Table of work function and surface energy for films that contain aluminium

Calculations with PBEsol in VASP gave work function and surface energy for 16 films that contain aluminium, as tabulated below.

| crystal | crystal structure | film | work function (eV) | surface energy (J/m²) |
|---|---|---|---|---|
| Al2NiRu(110) | P4/mmm | 4.2 Å | 4.8 | 2.33 |
| AlCo(001) | P2_13 | 4.5 Å | 4.2 | 2.17 |
| AlCuRu2(100) | Pmn2_1 | 4.3 Å | 4.8 | 1.82 |
| Al3Ni2Rh(001) | C2/m | 12.4 Å | 4.9 | 1.77 |
| TiAl2(010) | Cmmm | 12.1 Å | 4.3 | 1.74 |
| AlCu3(010) | P2_1/m | 5.4 Å | 4.3 | 1.69 |
| Al9Pt2(001) | P2_1/c | 13.2 Å | 4.4 | 1.47 |
| Al5Cu4Au(010) | Cm | 6.2 Å | 4.8 | 1.36 |
| Al3Cu(110) | P4/mmm | 7.9 Å | 4.5 | 1.29 |
| Al4Cu(001) | I4/m | 3.9 Å | 4.4 | 1.11 |
| Al3InCu2(110) | Fmm2 | 8.6 Å | 4.2 | 1.05 |
| SrAl2Ga2(010) | C2/m | 4.4 Å | 3.8 | 0.91 |
| BaAl4(100) | I4/mmm | 13.6 Å | 3.5 | 0.88 |
| AlGa(100) | Cmmm | 18.2 Å | 4.2 | 0.81 |
| Y2Al3As2(001) | C2/m | 14.0 Å | 3.7 | 0.68 |
| SrAl2InSb(11-20) | P3m1 | 9.0 Å | 3.3 | 0.54 |

Surface energy and work function tend to rise together: where surface energy is higher, work function is usually larger. An exception: AlCo(001) has a surface energy of 2.17 J/m² against 1.36 J/m² for Al5Cu4Au(010), so the higher value, but a work function of 4.2 eV against 4.8 eV, which is smaller. The same deviation appears for TiAl2(010) and Al3Cu(110). With 1.74 J/m² against 1.29 J/m², the surface energy of TiAl2(010) is higher. Its work function, 4.3 eV, is nevertheless smaller than that of Al3Cu(110), 4.5 eV. Work function is largest for Al3Ni2Rh(001) (4.9 eV) and smallest for SrAl2InSb(11-20) (3.3 eV).